The values in the table come from GFN1-xTB calculations in tblite and give the distance to the site's neighbours and maximum gap near the Fermi level of 14 point defects in crystals that contain selenium.

\begin{tabular}{lrrrr}
\hline
crystal & crystal structure & defect & mean distance to neighbours (Å) & max. gap near the Fermi level (eV) \\
\hline
MoSe2 & – & As-doped, sheet, cell of 36 atoms & 2.56 & 1.3 \\
ZrSe2 & Pca2\_1 & S-doped, cell of 24 atoms & 2.72 & 0.4 \\
WMoSeS3 & P3m1 & Ta-doped, cell of 24 atoms & 2.44 & 1.1 \\
W3MoSe4S4 & Cm & As-doped, cell of 24 atoms & 2.54 & 0.5 \\
WSeS & P6\_3mc & Nb-doped, cell of 24 atoms & 2.48 & 1.2 \\
WMo3Se5S3 & P3m1 & 11.1\% N & 2.00 & 0.3 \\
MoSeS & R3m & 8.33\% Sb & 2.87 & 1.1 \\
W2Se3S & Cm & 25\% Nb & 2.50 & 0.8 \\
W2SeS3 & P3m1 & 8.33\% P & 2.45 & 0.6 \\
PtSeS & – & Cl-doped, sheet, cell of 36 atoms & 2.64 & 0.9 \\
Mo4Se5S3 & Pm & 20\% As & 2.62 & 0.3 \\
W3Se2S4 & – & 12.5\% Sb, sheet & 2.71 & 1.7 \\
PtSe2 & – & Te-doped, sheet, cell of 36 atoms & 2.64 & 1.0 \\
WSe2 & – & 8.33\% Nb, sheet & 2.52 & 1.6 \\
\hline
\end{tabular}

The table shows no clear relation between the maximum gap near the Fermi level and the distance to the site's neighbours.